## Calculated volume per atom and density of crystals that contain germanium

This table gives calculated volume per atom and density for 16 crystals that contain germanium. The method is GFN1-xTB, and the program is tblite. The mean atomic mass in the table follows from the formula alone and needs no calculation.

| crystal | structure | mean atomic mass (u) | volume per atom (Å³) | density (g/cm³) |
|---|---|---|---|---|
| Si3Ge9Sn4 | P3m1 | 75.80 | 25.8 | 4.88 |
| SiGeSn2 | P2/m | 84.53 | 27.7 | 5.08 |
| Si5Ge2Sn3 | R3m | 64.18 | 25.4 | 4.19 |
| Si8Ge3Sn | P3m1 | 46.77 | 23.3 | 3.33 |
| Ge6SnC | Pm | 70.81 | 22.1 | 5.33 |
| Si4GeSn2 | R3m | 60.34 | 24.7 | 4.06 |
| Ge3Sn | P3m1 | 84.15 | 26.2 | 5.34 |
| SiGe4Sn4C | Imm2 | 80.55 | 23.0 | 5.82 |
| TaSi3Ge3C | Cm | 61.89 | 19.0 | 5.41 |
| SiGe5Sn2 | Pm | 78.58 | 25.4 | 5.13 |
| Ge4PbC5 | R3m | 55.78 | 13.3 | 6.98 |
| Si3Ge | C2/m | 39.22 | 22.5 | 2.89 |
| SiGe4Sn5 | Cm | 91.22 | 28.0 | 5.41 |
| Ge2Sn | C2/m | 87.99 | 26.7 | 5.48 |
| Ge5Sn7 | Cm | 99.51 | 29.2 | 5.67 |
| GeSn5 | Cm | 111.03 | 32.2 | 5.73 |

- The volume per atom ranges from 13.3 Å³ for Ge4PbC5 to 32.2 Å³ for GeSn5.
- As a rule, though not without exceptions, a larger volume per atom goes with a higher mean atomic mass in this table.
- The tendency does not hold for Si5Ge2Sn3 and SiGe4Sn4C. The volume per atom of Si5Ge2Sn3 is larger (25.4 Å³ against 23.0 Å³), but its mean atomic mass is lower (64.18 u against 80.55 u).
- Among the 13 crystals that contain tin, the mean volume per atom is 26.1 Å³. The other crystals give a mean of 18.3 Å³.